Computed electron affinity and minimum direct gap of selected films that contain germanium

The table below lists the electron affinity and minimum direct gap of 14 films that contain germanium. All values were calculated with HSE06@PBE in GPAW. The crystal structures used here had been relaxed beforehand with PBEsol.

```
crystal            crystal structure                    film  electron affinity (eV)  minimum direct gap (eV)
Ge4Sn2Te3Se3(010)                 Cm                  12.5 Å                   3.881                     0.93
GeTe2O6(010)                  P2_1/c                  10.3 Å                   3.907                     3.97
SiGe3(10-10)                  P6_3mc        13.7 Å, H-capped                   3.419                     1.25
MgGeN2(100)                   Pna2_1                   5.5 Å                   3.062                     2.79
GeSnO4(110)                   I4_1md                   6.9 Å                   5.954                     3.42
GeO2(100)                       Pbcn                   4.3 Å                   5.806                     3.72
SiGe(11-20)                     R-3m         5.9 Å, H-capped                   2.960                     2.13
Si3Ge(11-20)                     R3m         5.8 Å, H-capped                   3.022                     2.14
GeSnTeSe(11-20)                  R3m                   8.4 Å                   3.817                     1.09
HfGeO4(010)                   P2_1/m                   3.9 Å                   2.730                     6.30
GeSiC2(11-20)                    R3m         7.9 Å, H-capped                   2.285                     3.23
GeS2(110)                      I-42d                   9.8 Å                   4.293                     3.10
Ge2SnTe2Se(010)                   Cm                   6.3 Å                   4.049                     1.06
GePbSe2(110)                       –  9 Å, Ge at the surface                   4.410                     1.13
```

For these crystals, the minimum direct gap and the electron affinity appear to vary independently of each other.